This table contains minimum direct gaps of 14 crystals that contain zirconium. The values come from HSE06 calculations run in VASP 6.6.1. The geometries were taken from a previous relaxation with LDA. The mean atomic mass follows directly from the composition and is not a calculation result.

| crystal | structure | minimum direct gap (eV) | mean atomic mass (u) |
|---|---|---|---|
| ZrTiPb2S2O4 | I4mm | 2.7 | 68.2 |
| ZrHf3O8 | P2/m | 5.5 | 62.9 |
| ZrHf2TiS8 | P-42m | 1.5 | 62.7 |
| Ba2ZrSnO6 | Fm-3m | 6.2 | 58.1 |
| Ba2ZrTiO6 | Amm2 | 4.6 | 51.0 |
| ZrTiSn2S2O4 | I4mm | 1.8 | 50.5 |
| ZrTiCd2S2O4 | I4mm | 2.4 | 49.2 |
| ZrTiSn2O6 | P4mm | 2.8 | 47.3 |
| Zr2HfTiO8 | P1 | 4.6 | 44.7 |
| Ca2ZrTiS2O4 | I4mm | 3.6 | 34.7 |
| ZrTiO4 | I-4m2 | 4.2 | 33.8 |
| ZrTiO4 | Pc | 4.7 | 33.8 |
| ZrTiO4 | Cmmm | 3.9 | 33.8 |
| ZrTi3O8 | P2/m | 3.7 | 30.2 |

Minimum direct gap and mean atomic mass show no consistent connection in these data. The largest minimum direct gap in the table belongs to Ba2ZrSnO6 (6.2 eV), the smallest to ZrHf2TiS8 (1.5 eV).